# Calculated Debye temperature, bulk modulus and longitudinal speed of sound for crystals of space group R-3m

Each row is one of 7 crystals of space group R-3m. The Debye temperature, bulk modulus and longitudinal speed of sound come from calculations with PET-MAD-S 1.6. The program was UPET.

| crystal | elastic Debye temperature (K) | bulk modulus (GPa) | longitudinal speed of sound (km/s) |
|---|---|---|---|
| Nb4WSi5 | 373.0 | 148.54 | 5.670 |
| SrZrAs2 | 341.2 | 68.69 | 4.985 |
| Sn2SeS | 246.0 | 52.33 | 3.982 |
| Zn2Ag3 | 215.8 | 86.90 | 3.589 |
| WMo | 207.1 | 215.79 | 4.282 |
| K4ZnAs2 | 194.6 | 17.49 | 3.494 |
| Ba4CdHgSn2 | 166.1 | 28.72 | 2.920 |

Compare the bulk modulus with the longitudinal speed of sound. In most cases the crystal whose bulk modulus is higher also has the higher longitudinal speed of sound. Zn2Ag3 and SrZrAs2 break the pattern. With 86.90 GPa against 68.69 GPa, Zn2Ag3 has the higher bulk modulus. Its longitudinal speed of sound of 3.589 km/s is lower than the 4.985 km/s of SrZrAs2. Of all the crystals here, WMo has the highest bulk modulus: 215.79 GPa. At the other end sits K4ZnAs2, with 17.49 GPa.